## Calculated change in volume per atom and substitution energy of point defects in crystals that contain nitrogen

For 9 point defects in crystals that contain nitrogen, the change in volume per atom and substitution energy were calculated with PBEsol using VASP 6.6.1. The results are given in the table below.

```
crystal     crystal structure                      defect  change in volume (%)  substitution energy (eV)
GaN                  wurtzite   C-doped, cell of 36 atoms                  0.60                      3.75
HfTi2N3                I4/mmm  Mo-doped, cell of 30 atoms                 -1.28                      2.93
AlIn2N3                  P3m1  Si-doped, cell of 24 atoms                 -0.05                      1.30
Sc3Ga2N5                 C2/m   C-doped, cell of 30 atoms                  1.10                      3.60
TaNb2N3                  Cmcm   H-doped, cell of 24 atoms                 -0.20                      3.19
Ga2PN                     R3m   O-doped, cell of 28 atoms                  2.56                     -1.82
AlGa3As2N2               P3m1  Si-doped, cell of 32 atoms                 -0.81                      0.79
NbW2CN2                 P-6m2  As-doped, cell of 24 atoms                  5.16                      4.68
AlGaPN                   P3m1  Ge-doped, cell of 36 atoms                  0.89                      1.28
```

Among these crystals, the change in volume per atom reached its maximum of 5.16 % for As-doped NbW2CN2 and its minimum of -1.28 % for Mo-doped HfTi2N3. The change in volume per atom and the substitution energy did not show any consistent trend with respect to each other in this set. Each defect was neutral, and its energy was computed for atoms exchanged with the pure elements.